**Computed substitution energy, change in volume per atom and distance to the site's neighbours for arsenic-doped crystals that contain selenium**

Using the unnamed code with r2SCAN+D3(BJ), the substitution energy, change in volume per atom and distance to the site's neighbours were calculated for 9 arsenic-doped crystals that contain selenium, and the results are collected below.

| crystal | crystal structure | defect | substitution energy (eV) | change in volume (%) | mean distance to neighbours (Å) |
|---|---|---|---|---|---|
| PdPt5Se12 | C2/m | As-doped, cell of 36 atoms | 0.47 | -1.579 | 2.47 |
| ZnHg3Se2S2 | Pmm2 | As-doped, cell of 32 atoms | 1.49 | -0.403 | 2.49 |
| WMoSe4 | P-6m2 | As-doped, cell of 24 atoms | 1.59 | -0.792 | 2.52 |
| MoSeS | P-6m2 | As-doped, cell of 24 atoms | 1.67 | -0.369 | 2.53 |
| TaSe2 | R3m | As-doped, cell of 24 atoms | 1.12 | -0.339 | 2.56 |
| Ta2Se3S | P3m1 | As-doped, cell of 24 atoms | 1.74 | -0.771 | 2.58 |
| ZrTiSe4 | P2/m | As-doped, cell of 24 atoms | 1.94 | -1.545 | 2.60 |
| HfSeS | P-3m1 | As-doped, cell of 48 atoms | 2.29 | -0.355 | 2.66 |
| Cd3SeS2 | P-3m1 | As-doped, cell of 24 atoms | 2.32 | 0.929 | 2.74 |

Among the crystals listed, As-doped Cd3SeS2 has the highest substitution energy (2.32 eV) and As-doped PdPt5Se12 the lowest (0.47 eV). As a rule, though not without exception, the crystals with a larger distance to the site's neighbours also show a higher substitution energy. The tendency does not hold for As-doped TaSe2 compared with As-doped WMoSe4. Although the distance to the site's neighbours of As-doped TaSe2 is larger, 2.56 Å as opposed to 2.52 Å, its substitution energy of 1.12 eV is lower than the 1.59 eV of As-doped WMoSe4. Averaged over the 5 crystals that contain sulfur, the substitution energy is 1.90 eV. For the remaining crystals the mean is 1.28 eV. Defect energies are stated for neutral defects, with atoms exchanged with the pure elements.